Using VASP at the PBEsol level, we calculated the volume per atom, density and formation energy of 9 crystals of space group R-3m. The values are listed below.

```
crystal    volume per atom (Å³)  density (g/cm³)  formation energy (eV/atom)
YHf2                      24.04             10.3                       0.123
Ta2W3                     16.38             18.5                      -0.114
Mn3Ni3Ge2                 11.31              8.9                      -0.147
LiLa2Ag3                  21.85              7.7                      -0.151
Zr4WSi5                   18.29              6.3                      -0.511
TaCrN2                     9.45             11.5                      -0.827
Sc2GeSe                   20.10              5.0                      -1.298
CsLaCl4                   32.55              3.5                      -2.323
SrCaI2F2                  27.86              4.2                      -2.746
```

On the whole, the formation energy is higher where the density is higher. TaCrN2 and Mn3Ni3Ge2 go against this tendency. The density is higher for TaCrN2 (11.5 g/cm³) than for Mn3Ni3Ge2 (8.9 g/cm³), whereas the formation energy of TaCrN2, -0.827 eV/atom, is lower than that of Mn3Ni3Ge2, -0.147 eV/atom.